The table lists 6 crystals of space group Pm together with their densities of states near the Fermi level, calculated with HSE06 in VASP. The structures used here are those obtained earlier by relaxation with r2SCAN. The mean atomic mass is determined by the formula alone and requires no calculation.

| crystal | DOS within 0.2 eV of the Fermi level (states/eV per atom) | mean atomic mass (u) |
|---|---|---|
| ZrTa3Si3Ge | 0.38 | 98.9 |
| ZrTi3Si3Ge | 0.24 | 49.0 |
| ZrTi2PtSi4 | 0.24 | 61.8 |
| CoNi2PdSi4 | 0.16 | 49.4 |
| Al3InSbN3 | 0.12 | 44.9 |
| Sb2As2Te3Se3 | 0.06 | 101.3 |

Of all crystals listed, ZrTa3Si3Ge has the highest density of states near the Fermi level (0.38 states/eV per atom) and Sb2As2Te3Se3 the lowest (0.06 states/eV per atom). No systematic dependence of the mean atomic mass on the density of states near the Fermi level can be discerned among the crystals listed. A mean density of states near the Fermi level of 0.29 states/eV per atom is found for the 3 crystals that contain zirconium, and one of 0.11 states/eV per atom for the rest.